These 9 crystals of two elements are listed with their band gaps, which we calculated with PBE+D3 in CP2K. The atoms sit where a prior PBE+D3(BJ) relaxation put them. The formula alone gives the mean atomic mass. It does not depend on the calculations.

| crystal | structure | band gap (eV) | mean atomic mass (u) |
|---|---|---|---|
| PbI2 | P3m1 | 2.182 | 154 |
| HgSe | P3_221 | 0.585 | 140 |
| InSe | R3m | 0.307 | 97 |
| SnSe2 | CdI2 type | 0.284 | 92 |
| Bi2Te3 | R-3m | 0.224 | 160 |
| SiC7 | P-6m2 | 0.000 | 14 |
| PbC7 | P-6m2 | 0.000 | 36 |
| GeC7 | P-6m2 | 0.000 | 20 |
| CdO | rock salt | 0.000 | 64 |

A higher mean atomic mass usually comes with a larger band gap here, with some exceptions. Bi2Te3 breaks this: its mean atomic mass is higher than that of HgSe, 160 u against 140 u, yet its band gap is smaller, 0.224 eV against 0.585 eV. Split the table: the 3 crystals that contain carbon average 0.000 eV in band gap, the remaining ones 0.597 eV.